For 11 crystals of space group Im-3m that contain germanium we ran PBEsol calculations in VASP. The table shows the resulting density and volume per atom. The mean atomic mass in the table is not a calculated result. It follows directly from the formula.

| crystal | mean atomic mass (u) | density (g/cm³) | volume per atom (Å³) |
|---|---|---|---|
| Cs4GePb3Br12 | 109 | 4.70 | 38.554 |
| GeAs3 | 74 | 6.37 | 19.376 |
| Ir3Ge7 | 109 | 11.02 | 16.344 |
| Hf4Ni7Ge6 | 92 | 10.89 | 13.998 |
| Zr4Co7Ge6 | 71 | 8.54 | 13.871 |
| Hf4Co7Ge6 | 92 | 11.19 | 13.635 |
| Nb4Co7Ge6 | 72 | 9.08 | 13.123 |
| Ti4Co7Ge6 | 61 | 7.99 | 12.706 |
| Co4SiGe3 | 60 | 8.63 | 11.590 |
| Zn3Ni12Ge | 61 | 9.23 | 10.942 |
| Co4Si3Ge | 49 | 7.53 | 10.826 |

If you compare pairs of crystals, the one with the larger volume per atom mostly also has the higher mean atomic mass. The tendency does not hold for GeAs3 and Hf4Ni7Ge6. The volume per atom of GeAs3 is 19.376 Å³ and that of Hf4Ni7Ge6 is 13.998 Å³, but the mean atomic mass of GeAs3 (74 u) is lower than that of Hf4Ni7Ge6 (92 u). The series Ti4Co7Ge6 12.706 Å³, Zr4Co7Ge6 13.871 Å³, Hf4Co7Ge6 13.635 Å³ shows that the volume per atom does not follow the group in a simple way.